## Table of mean nearest-neighbour distance and formation energy: crystals of space group Pm

The table lists the mean nearest-neighbour distance and formation energy of 15 crystals of space group Pm, calculated with PBEsol in VASP. Unlike the other columns, the mean atomic mass follows directly from the formula.

```
crystal        mean nearest-neighbour distance (Å)  formation energy (eV/atom)  mean atomic mass (u)
K2La2Si3CO12                                  1.71                       -2.51                  32.2
Zn3Al2Si3N8                                   1.81                       -0.96                  27.9
Ga2B2SbAsN2                                   1.82                       -0.12                  48.2
NiPdSi2                                       2.33                       -0.58                  55.3
Pd2PtIrSi4                                    2.41                       -0.72                  89.1
Pd2Pt2Si3Ge                                   2.44                       -0.64                  95.0
ZrNiPd2Ge4                                    2.46                       -0.41                  81.7
PdPt3SiGe3                                    2.47                       -0.55                 117.2
AlGa2In5Sb5P3                                 2.57                       -0.10                  90.1
NiCu5Sn2                                      2.58                       -0.06                  76.7
SbAs3                                         2.58                        0.02                  86.6
ZnCd7Te4Se2S2                                 2.61                       -0.46                  99.0
NiCuAgSn                                      2.65                        0.00                  87.2
InAg9AuGe                                     2.86                       -0.01                 112.9
CdAg2Sn                                       2.92                        0.00                 111.7
```

The highest formation energy in the table belongs to SbAs3, at 0.02 eV/atom, and the lowest to K2La2Si3CO12, at -2.51 eV/atom. The mean nearest-neighbour distance and the formation energy mostly rise together across the table. Compare Pd2Pt2Si3Ge with Ga2B2SbAsN2: the mean nearest-neighbour distance is 2.44 Å against 1.82 Å, while the formation energy is -0.64 eV/atom against -0.12 eV/atom, so Pd2Pt2Si3Ge has the lower formation energy despite the larger mean nearest-neighbour distance. Another case runs against the trend. ZnCd7Te4Se2S2 has a larger mean nearest-neighbour distance than AlGa2In5Sb5P3, 2.61 Å against 2.57 Å, but its formation energy of -0.46 eV/atom is lower than the -0.10 eV/atom of AlGa2In5Sb5P3.